Calculations with MEAM, run in LAMMPS, provide the Young's modulus, density and Poisson's ratio of the 8 crystals of two elements in the table below.

| crystal | Young's modulus (GPa) | density (g/cm³) | Poisson's ratio |
|---|---|---|---|
| FePd3 (I4/mmm) | 125 | 10.937 | 0.3813 |
| Fe4Ni (R-3m) | 142 | 8.039 | 0.3654 |
| Ni3Cu4 (C2/m) | 178 | 8.945 | 0.3164 |
| Fe5Ni (C2/m) | 185 | 7.995 | 0.3213 |
| Ni3Pd (P6_3/mmc) | 205 | 9.709 | 0.3172 |
| CoCu (P4/mmm) | 207 | 8.729 | 0.3017 |
| Co7Cu (C2/m) | 211 | 8.802 | 0.3094 |
| AlN (rock salt) | 512 | 3.976 | 0.1914 |

In most cases, a crystal with a higher Poisson's ratio shows a lower Young's modulus. The tendency does not hold for Fe5Ni and Ni3Cu4. Although Fe5Ni has a higher Poisson's ratio (0.3213 against 0.3164), its Young's modulus is higher than that of Ni3Cu4 (185 GPa against 178 GPa). Splitting the table, we find a mean Poisson's ratio of 0.3560 for the 3 crystals that contain iron and of 0.2872 for all others. Of all entries, FePd3 has the highest Poisson's ratio, at 0.3813, and AlN the lowest Poisson's ratio, at 0.1914.